Calculated band gap, density, mean nearest-neighbour distance and maximum zone-centre phonon frequency without LO shift of crystals that contain arsenic

What follows is a table of band gap, density, mean nearest-neighbour distance and maximum zone-centre phonon frequency without LO shift for 10 crystals that contain arsenic, computed with the unnamed code at the r2SCAN level.

| crystal | band gap (eV) | density (g/cm³) | mean nearest-neighbour distance (Å) | max. phonon at Γ, no LO shift (cm⁻¹) |
|---|---|---|---|---|
| GaIn2As2N (I-4m2) | 0.0 | 5.9 | 2.3438 | 418 |
| AlGa3Bi2As2 (Cmm2) | 0.0 | 6.1 | 2.5596 | 320 |
| BaFe2As2 (I4/mmm) | 0.0 | 6.8 | 2.5173 | 319 |
| Ta6As5P (P-62m) | 0.0 | 12.1 | 2.5819 | 354 |
| AlIn2BiAs2 (Cm) | 0.0 | 5.8 | 2.5828 | 340 |
| Ga3In2As5 (I-4m2) | 0.4 | 5.4 | 2.5040 | 266 |
| Si3As4 (P31c) | 0.6 | 3.9 | 2.3585 | 433 |
| K2GeAs2 (Ibam) | 1.1 | 3.2 | 2.8401 | 272 |
| Al3InAs4 (P-43m) | 1.9 | 4.3 | 2.4871 | 368 |
| Al4CdAs4Se (R3m) | 1.9 | 4.2 | 2.4654 | 392 |

Among the crystals listed, the highest maximum zone-centre phonon frequency without LO shift belongs to Si3As4 (433 cm⁻¹) and the lowest maximum zone-centre phonon frequency without LO shift to Ga3In2As5 (266 cm⁻¹). As a rule, though not without exceptions, the crystals whose mean nearest-neighbour distance is larger are those whose maximum zone-centre phonon frequency without LO shift is lower. Set against Ga3In2As5, AlIn2BiAs2 breaks the pattern: with 2.5828 Å its mean nearest-neighbour distance is larger than the 2.5040 Å of Ga3In2As5, but with 340 cm⁻¹ its maximum zone-centre phonon frequency without LO shift is higher than the 266 cm⁻¹ of Ga3In2As5.

Calculations of this kind do not show whether all of these crystals can actually be made, and some of them exist only on paper.